Below are 6 films that contain aluminium with their electron affinity, minimum direct gap and ionisation energy. Every value comes from a PBE+D2 calculation in Quantum ESPRESSO 7.5. The crystal structures had been relaxed with PBEsol before these calculations.

\begin{tabular}{lrrrrr}
\hline
crystal & crystal structure & film & electron affinity (eV) & minimum direct gap (eV) & ionisation energy (eV) \\
\hline
AlN(10-10) & wurtzite & 8.1 Å & 3.087 & 2.6 & 5.64 \\
Al3P2N(11-20) & P3m1 & 7.2 Å & 3.958 & 1.7 & 5.53 \\
NaLiAl2O4(010) & C2/m & 7.1 Å & 2.129 & 3.1 & 5.25 \\
Al2SbP(11-20) & R3m & 8.2 Å & 4.248 & 1.2 & 5.14 \\
Al2SbAs(11-20) & P3m1 & 10.4 Å & 3.951 & 1.3 & 5.00 \\
AlSb(10-10) & wurtzite & 15.1 Å & 3.837 & 1.1 & 4.81 \\
\hline
\end{tabular}

Of all entries, NaLiAl2O4(010) shows the largest minimum direct gap and AlSb(10-10) the smallest minimum direct gap. As a rule, though not without exceptions, a larger minimum direct gap goes with a higher ionisation energy in this table. NaLiAl2O4(010) and AlN(10-10) go against the tendency. With 3.1 eV against 2.6 eV, the minimum direct gap of NaLiAl2O4(010) is larger, while its ionisation energy, 5.25 eV, is lower than that of AlN(10-10), 5.64 eV. A mean minimum direct gap of 1.2 eV holds for the 3 crystals that contain antimony, against 2.5 eV for the rest.